With PBE0@PBE in GPAW, the minimum direct gaps were calculated for 11 crystals that contain nitrogen. The table collects the results. The geometries come from an earlier relaxation with rev-vdW-DF2. Of the listed quantities, only the mean atomic mass is not a calculated result, since the formula fixes it.

| crystal | minimum direct gap (eV) | mean atomic mass (u) |
|---|---|---|
| AlN (P6_3/mmc) | 4.53 | 20.49 |
| BN (zinc blende) | 11.30 | 12.41 |
| InB7N8 (Amm2) | 3.08 | 18.91 |
| HgPI2N (Amm2) | 2.85 | 99.87 |
| In3B5N8 (Pmm2) | 2.23 | 31.91 |
| B8SbN7 (Fmm2) | 2.87 | 19.14 |
| GaB3As2N2 (Pmm2) | 2.62 | 35.00 |
| B2AsN (P-6m2) | 1.37 | 27.64 |
| AlPN2 (C2/m) | 3.38 | 21.49 |
| AlB2N3 (Fmm2) | 5.57 | 15.10 |
| B3SbN2 (P31m) | 3.13 | 30.37 |

At the top end of the minimum direct gap range stands BN with 11.30 eV. The bottom end is B2AsN with 1.37 eV. On the whole, minimum direct gap and mean atomic mass move in opposite directions: where the minimum direct gap is larger, the mean atomic mass tends to be lower. Against this tendency, HgPI2N has a larger minimum direct gap than B2AsN (2.85 eV against 1.37 eV) but a higher mean atomic mass (99.87 u against 27.64 u). A close match in minimum direct gap does not mean a close match in mean atomic mass. HgPI2N has 2.85 eV and B8SbN7 2.87 eV, yet the mean atomic mass is 99.87 u for the one and 19.14 u for the other.